## Films that contain iridium: work function and density of states near the Fermi level

Calculations with LDA in SIESTA 5.4.2 supply the work function and density of states near the Fermi level of 18 films that contain iridium, which the following table sets side by side. The atomic positions and cell shapes are relaxed beforehand with PBEsol.

| crystal | crystal structure | film | work function (eV) | DOS within 0.2 eV of the Fermi level (states/eV per atom) |
|---|---|---|---|---|
| Al13Co6Ni3Ir6Si2(110) | – | 8 Å, Si at the surface | 4.63 | 0.5 |
| IrSi(001) | Pnma | 9.4 Å | 4.89 | 0.5 |
| Al13Co6Ni3Pt2Ir6(110) | – | 8 Å, Pt at the surface | 4.85 | 0.7 |
| IrSn2(111) | fluorite | 3.7 Å | 4.42 | 0.4 |
| ZrTaIr2Si2(100) | Pmn2_1 | 7.7 Å | 4.48 | 0.7 |
| Ir2Ru3B10(100) | – | 7 Å, Ir at the surface | 5.38 | 0.3 |
| NiIrSi2(110) | Pmm2 | 8.9 Å | 5.06 | 0.3 |
| VRh5Ir3(100) | – | 8 Å, Ir at the surface | 4.82 | 1.2 |
| PtIrSiGe(010) | Pmc2_1 | 12.2 Å | 4.95 | 0.2 |
| ZnGaCuIr(100) | – | 10 Å, Cu at the surface | 4.57 | 0.3 |
| RhIr3(010) | C2/m | 5.4 Å | 4.88 | 1.8 |
| LiGa2Ir(110) | Heusler | 8.5 Å | 4.12 | 0.4 |
| Zr2Ir(101) | I4/mcm | 8.5 Å | 3.46 | 1.1 |
| CoNiIrSi6(11-20) | P3m1 | 5.8 Å | 4.93 | 0.4 |
| IrRu(11-20) | WC type | 5.4 Å | 4.69 | 1.6 |
| Al2CoIr(110) | Heusler | 8.3 Å | 5.02 | 0.6 |
| Pd2RhIr(010) | C2/m | 5.4 Å | 5.13 | 1.7 |
| PtIrSi2(010) | Pmc2_1 | 18.1 Å | 4.79 | 0.2 |

Compare Al13Co6Ni3Pt2Ir6(110) and RhIr3(010): almost equal in work function (4.85 eV and 4.88 eV), they part ways in density of states near the Fermi level (0.7 states/eV per atom and 1.8 states/eV per atom). The work function and the density of states near the Fermi level show no clear relation in this table. On average, the density of states near the Fermi level comes to 1.6 states/eV per atom for the 3 crystals that contain rhodium and to 0.5 states/eV per atom for the rest.